Results on maximum atomic spin moment and density for crystals of space group R32 that contain oxygen

So far, 8 crystals of space group R32 that contain oxygen have been calculated with PBE in VASP 6.6.1, and their maximum atomic spin moment and density are listed in the table.

<table>
<tr><th>crystal</th><th>max. spin moment of an atom (μB)</th><th>density (g/cm³)</th></tr>
<tr><td>CaHfRu2O6</td><td>0.745</td><td>7.63</td></tr>
<tr><td>BaHfFe2O6</td><td>3.123</td><td>7.31</td></tr>
<tr><td>SrHfFe2O6</td><td>2.684</td><td>7.09</td></tr>
<tr><td>LuSc2TiO6</td><td>0.785</td><td>5.48</td></tr>
<tr><td>CrBiO3</td><td>2.839</td><td>7.78</td></tr>
<tr><td>CaHfFe2O6</td><td>2.657</td><td>6.64</td></tr>
<tr><td>TiCrO3</td><td>2.704</td><td>4.80</td></tr>
<tr><td>CrFeO3</td><td>3.663</td><td>5.22</td></tr>
</table>

Here, density seems unrelated to maximum atomic spin moment.